Below are 11 films that contain nitrogen with their density of states near the Fermi level and surface energy. The values come from calculations with PBEsol, run in Quantum ESPRESSO.

```
crystal,crystal structure,film,DOS within 0.2 eV of the Fermi level (states/eV per atom),surface energy (J/m²)
Zr2Hf3N5(010),Immm,4.5 Å,0.4,1.7
Zr3CN2(010),Immm,4.6 Å,0.5,1.8
TiNbN2(10-10),P-3m1,5.0 Å,0.6,2.0
Zr4CN(010),Cmmm,3.8 Å,1.0,2.1
Ti2Mo2CN(100),I-4m2,6.3 Å,0.8,2.2
Nb3VN4(11-20),P-6m2,4.4 Å,0.7,2.8
Ti2NbN3(10-10),P-3m1,7.8 Å,0.5,2.8
ZrHfN2(10-10),R-3m,5.5 Å,0.4,2.9
ZrN(110),rock salt,8.0 Å,0.5,3.0
Ti4VN5(001),Immm,7.4 Å,0.7,3.1
NbN(11-20),WC type,10.3 Å,0.5,3.2
```

The surface energy is highest for NbN(11-20) (3.2 J/m²) and lowest for Zr2Hf3N5(010) (1.7 J/m²). In this table, the surface energy does not follow the density of states near the Fermi level in any clear way. Among the crystals, 3 contain carbon. On average, their surface energy is 2.0 J/m². The remaining crystals average 2.7 J/m².